## Energy above the bulk, mean nearest-neighbour distance, band gap and layer spacing in a set of sheets that contain antimony

Here we have 10 sheets that contain antimony, and for each of them the energy above the bulk, mean nearest-neighbour distance, band gap and layer spacing as calculated with LDA. The calculations were run in CP2K.

\begin{tabular}{lrrrrr}
\hline
crystal & form & energy above the bulk (J/m²) & mean nearest-neighbour distance (Å) & band gap (eV) & layer spacing (Å) \\
\hline
Bi2Sb2Te5S & 2 layers & 0.3 & 2.9676 & 0.4 & 9.9515 \\
Bi2Sb2Te5Se & 2 layers & 0.3 & 2.9484 & 0.4 & 9.9177 \\
Sb2Te3 & 3 layers & 0.3 & 3.0177 & 0.3 & 9.9679 \\
PbSb2Te4 & 2 layers & 0.3 & 3.0558 & 0.4 & 13.6546 \\
InSbTe3 & 3 layers & 0.3 & 2.9581 & 0.0 & 9.7734 \\
GaSbTe3 & 3 layers & 0.3 & 2.8792 & 0.0 & 9.7460 \\
BiSbTe2Se & 2 layers & 0.4 & 2.9641 & 0.4 & 9.7387 \\
ScSbTeSe2 & 3 layers & 0.4 & 2.7705 & 0.0 & 9.5260 \\
BiSbTe2S & 2 layers & 0.4 & 2.9189 & 0.4 & 9.5551 \\
CuSbPCl & 2 layers & 0.5 & 2.4788 & 0.0 & 7.0185 \\
\hline
\end{tabular}

Of all the crystals listed, PbSb2Te4 has the largest layer spacing (13.6546 Å) and CuSbPCl the smallest (7.0185 Å). As a rule, though not a strict one, the crystals with a larger mean nearest-neighbour distance are also those with a larger layer spacing. The tendency does not always hold. For BiSbTe2Se the mean nearest-neighbour distance is 2.9641 Å, for Bi2Sb2Te5Se it is 2.9484 Å. The layer spacing of BiSbTe2Se is 9.7387 Å, which is smaller than the 9.9177 Å of Bi2Sb2Te5Se.